**Calculated density of states near the Fermi level and change in volume per atom for point defects in crystals that contain sulfur**

The density of states near the Fermi level and change in volume per atom of 7 point defects in crystals that contain sulfur were calculated with PBE, using CP2K, and are collected in the table.

| crystal | crystal structure | defect | DOS within 0.4 eV of the Fermi level (states/eV per atom) | change in volume (%) |
|---|---|---|---|---|
| ScS | Immm | 25% Zr, −0.75% biaxial strain in the (110) plane | 0.55 | 0.211 |
| Ti4TeS3 | P-6m2 | 25% W | 0.82 | -1.265 |
| Ti2CuS4 | spinel | Al-doped, cell of 28 atoms | 0.58 | 0.852 |
| ReMoTe2S2 | Imm2 | Bi-doped, cell of 24 atoms | 0.46 | 9.260 |
| NbSF2 | P4/mmm | 25% Ta | 0.49 | -0.530 |
| ZrWS4 | Pc | 6.25% Sb | 0.45 | 2.849 |
| Hf2S | P6_3/mmc | Br-doped, cell of 24 atoms | 0.50 | 1.306 |

The smallest change in volume per atom in the table is that of Ti4TeS3 with 25% W (-1.265 %), and the largest change in volume per atom is that of Bi-doped ReMoTe2S2 (9.260 %). The data show a tendency for the change in volume per atom to be smaller in crystals whose density of states near the Fermi level is higher. The tendency does not hold for Al-doped Ti2CuS4 relative to NbSF2 with 25% Ta: with 0.58 states/eV per atom against 0.49 states/eV per atom, Al-doped Ti2CuS4 has the higher density of states near the Fermi level, but its change in volume per atom of 0.852 % is larger than that of NbSF2 with 25% Ta, -0.530 %.